Calculations with PBEsol in VASP 6.6.1 were made for 13 films with (11-20) faces, and the surface energy and mean nearest-neighbour distance obtained from them are listed below.

```
crystal            crystal structure   film  surface energy (J/m²)  mean nearest-neighbour distance (Å)
Y2CoAgBi2(11-20)                 R3m  9.3 Å                  1.067                                 2.70
FeCoPt(11-20)                   P3m1  5.3 Å                  2.299                                 2.38
KGdO2(11-20)                    R-3m  5.2 Å                  1.216                                 2.35
GaP(11-20)                  wurtzite  9.6 Å                  0.779                                 2.33
Na3N(11-20)                   P6/mmm  6.6 Å                  0.421                                 2.34
BaS(11-20)                 NiAs type  4.4 Å                  0.520                                 2.95
NiPt(11-20)                     R-3m  9.4 Å                  2.373                                 2.53
Hf2CN(11-20)                    R-3m  6.4 Å                  3.526                                 2.13
ZrHf(11-20)                  WC type  4.8 Å                  1.898                                 2.94
AlInCdO4(11-20)                  R3m  8.3 Å                  0.941                                 1.97
LaYO3(11-20)                   P-3m1  7.6 Å                  1.184                                 2.21
ZnCd4Te4Se(11-20)                R3m  4.5 Å                  0.233                                 2.64
Mg3Bi2(11-20)                  P-3m1  7.0 Å                  0.561                                 2.93
```

Across these crystals, the surface energy did not follow the mean nearest-neighbour distance in any recognisable way.